The table lists the maximum zone-centre phonon frequency without LO shift, Poisson's ratio and mean nearest-neighbour distance of 17 crystals of space group P3m1 that contain tellurium, as calculated with rVV10 in the unnamed code.

| crystal | max. phonon at Γ, no LO shift (cm⁻¹) | Poisson's ratio | mean nearest-neighbour distance (Å) |
|---|---|---|---|
| W4TeS7 | 410.4 | 0.2310 | 2.4713 |
| Zr2Te3Se | 219.2 | 0.3232 | 2.8817 |
| Ga3InTe4 | 259.3 | 0.2619 | 2.6721 |
| Bi5PTe3Se3 | 236.2 | 0.2618 | 3.0202 |
| Bi5AsTe3Se3 | 171.4 | 0.2636 | 3.0376 |
| Hf2TeSe2S | 280.7 | 0.2420 | 2.6946 |
| Mo4Te3Se3S2 | 391.4 | 0.2482 | 2.5973 |
| Ti2TeSe2S | 320.6 | 0.2595 | 2.5908 |
| ScGe2SbTe5 | 219.0 | 0.2785 | 2.9634 |
| Bi5SbTe7Se2 | 154.9 | 0.2623 | 3.1069 |
| GeBi3SbTe7 | 151.3 | 0.2469 | 3.1065 |
| W4Te7Se | 255.5 | 0.2160 | 2.7383 |
| AsTeI | 199.6 | 0.2643 | 2.9414 |
| W4Te3Se3S2 | 375.8 | 0.2323 | 2.6006 |
| Ga4TeSeS2 | 302.7 | 0.2643 | 2.4785 |
| Mo4Te7Se | 292.9 | 0.2321 | 2.7350 |
| Pt2TeSe2S | 279.0 | 0.2682 | 2.5795 |

- Among the crystals listed, W4TeS7 has the highest maximum zone-centre phonon frequency without LO shift, at 410.4 cm⁻¹, and GeBi3SbTe7 the lowest, at 151.3 cm⁻¹.
- The mean nearest-neighbour distance is mostly smaller where the maximum zone-centre phonon frequency without LO shift is higher.
- Against this trend, the mean nearest-neighbour distance of Mo4Te3Se3S2 (2.5973 Å) is larger than that of Ga4TeSeS2 (2.4785 Å), even though the maximum zone-centre phonon frequency without LO shift of Mo4Te3Se3S2 (391.4 cm⁻¹) is higher than that of Ga4TeSeS2 (302.7 cm⁻¹).
- A further exception is given by W4Te3Se3S2 and Pt2TeSe2S. The maximum zone-centre phonon frequency without LO shift of W4Te3Se3S2 (375.8 cm⁻¹) is higher than that of Pt2TeSe2S (279.0 cm⁻¹), yet the mean nearest-neighbour distance of W4Te3Se3S2 (2.6006 Å) is larger than that of Pt2TeSe2S (2.5795 Å).
- For the 7 crystals that contain sulfur, the maximum zone-centre phonon frequency without LO shift averages 337.2 cm⁻¹, whereas the remaining crystals average 215.9 cm⁻¹.